The table lists the defect formation energy, outward shift of the neighbours and maximum shift of a host atom of 15 niobium vacancies, calculated with PET-OMAD-S in UPET.

```
crystal    crystal structure                                                                  defect  defect formation energy (eV)  mean outward shift of neighbours (Å)  max. shift of a host atom (Å)
Ta3Nb2C5                C2/m                                            Nb vacancy, cell of 29 atoms                           4.2                                  0.00                          0.088
NbSi2                 I4/mmm                                            Nb vacancy, cell of 26 atoms                           2.6                                  0.02                          0.069
NbTe2                   C2/m                              Nb vacancy (site 1 of 2), cell of 26 atoms                           2.6                                 −0.05                          0.087
HfNbC2                  Pmmn                                            Nb vacancy, cell of 31 atoms                           6.6                                  0.06                          0.080
Nb2PdS6                    –                                     Nb vacancy, sheet, cell of 26 atoms                           6.2                                  0.03                          1.485
TiNbAl6                 Cmmm                                            Nb vacancy, cell of 31 atoms                           2.5                                 −0.03                          0.134
NbPd3                 I4/mmm                                            Nb vacancy, cell of 35 atoms                           2.5                                  0.01                          0.036
Nb                       bcc                                            Nb vacancy, cell of 31 atoms                           2.6                                 −0.08                          0.077
Nb3Ag                   P2/m                              Nb vacancy (site 1 of 2), cell of 31 atoms                           1.9                                 −0.03                          0.111
Zr3NbC4                 R-3m                                            Nb vacancy, cell of 31 atoms                           7.9                                  0.07                          0.078
NbS2                       –                                     Nb vacancy, sheet, cell of 35 atoms                           1.5                                 −0.07                          0.100
NbSiC2                P6_3mc                                            Nb vacancy, cell of 31 atoms                           3.8                                  0.12                          0.225
TaNbCN                P6_3mc  Nb vacancy, −0.8% biaxial strain in the (0001) plane, cell of 31 atoms                           2.7                                  0.01                          0.192
TaNbC                   P3m1                                            Nb vacancy, cell of 26 atoms                           4.5                                  0.06                          0.060
TiTaNb2C4               P2/m                              Nb vacancy (site 1 of 2), cell of 31 atoms                           5.4                                  0.02                          0.060
```

The outward shift of the neighbours ranges from −0.08 Å for the Nb vacancy in Nb to 0.12 Å for the Nb vacancy in NbSiC2. The data show a general trend of outward shift of the neighbours rising with defect formation energy. Compared with the Nb vacancy in NbSiC2, the Nb vacancy in Nb2PdS6 has a higher defect formation energy (6.2 eV against 3.8 eV), while its outward shift of the neighbours is smaller (0.03 Å against 0.12 Å). Another exception concerns the Nb vacancy in Ta3Nb2C5 and the Nb vacancy in NbSi2. Although the Nb vacancy in Ta3Nb2C5 has the higher defect formation energy of the two (4.2 eV against 2.6 eV), the outward shift of the neighbours of the Nb vacancy in Ta3Nb2C5 is smaller (0.00 Å against 0.02 Å). For the subset of 7 crystals that contain carbon, the mean outward shift of the neighbours is 0.05 Å. For the remaining crystals it is −0.03 Å. The defects considered carry no charge, and the elemental phases serve as the source and sink of exchanged atoms.